**Comparing silicon vacancies by maximum gap near the Fermi level, defect formation energy and maximum shift of a host atom**

Here we look at 8 silicon vacancies. For each one, the table gives the maximum gap near the Fermi level, defect formation energy and maximum shift of a host atom as calculated with PBE using GPAW 26.7.0.

\begin{tabular}{lrrrrr}
\hline
crystal & crystal structure & defect & max. gap near the Fermi level (eV) & defect formation energy (eV) & max. shift of a host atom (Å) \\
\hline
YTaSi2O8 & I-4m2 & Si vacancy (site 2 of 2), cell of 35 atoms & 2.84 & 13.509 & 0.162 \\
Si3N4 & P6\_3/m & Si vacancy, cell of 27 atoms & 3.42 & 11.256 & 0.190 \\
SiC & P3m1 & Si vacancy (site 1 of 5), cell of 39 atoms & 0.62 & 6.797 & 0.312 \\
HfSiC2 & R3m & Si vacancy, cell of 27 atoms & 0.60 & 6.444 & 0.545 \\
SiGe & Imm2 & Si vacancy (site 4 of 5), cell of 49 atoms & 0.23 & 3.113 & 0.267 \\
Si7Ge & R3m & Si vacancy (site 2 of 7), cell of 31 atoms & 0.26 & 2.882 & 0.847 \\
Si5Ge & P3m1 & Si vacancy (site 3 of 10), cell of 47 atoms & 0.25 & 2.820 & 0.674 \\
Si2Ge & Pm & Si vacancy (site 6 of 8), cell of 23 atoms & 0.43 & 2.531 & 0.729 \\
\hline
\end{tabular}

- The largest maximum shift of a host atom belongs to the Si vacancy in Si7Ge, at 0.847 Å. At the other end sits the Si vacancy in YTaSi2O8, whose maximum shift of a host atom of 0.162 Å is the smallest in the table.
- As a general pattern, the defect formation energy tends to be lower where the maximum shift of a host atom is larger. Some crystals may not follow it.
- Not every pair follows it. Compare the Si vacancy in SiC and the Si vacancy in SiGe: the maximum shift of a host atom of the Si vacancy in SiC is 0.312 Å, that of the Si vacancy in SiGe is 0.267 Å, but for the defect formation energy we find 6.797 eV for the Si vacancy in SiC and 3.113 eV for the Si vacancy in SiGe, so the defect formation energy of the Si vacancy in SiC is higher.
- Here is another way to group the data. Taking only the 4 crystals that contain germanium, the mean maximum shift of a host atom is 0.629 Å. All the others give 0.302 Å.

All defects here are neutral. Their energies refer to atoms exchanged with the pure elements.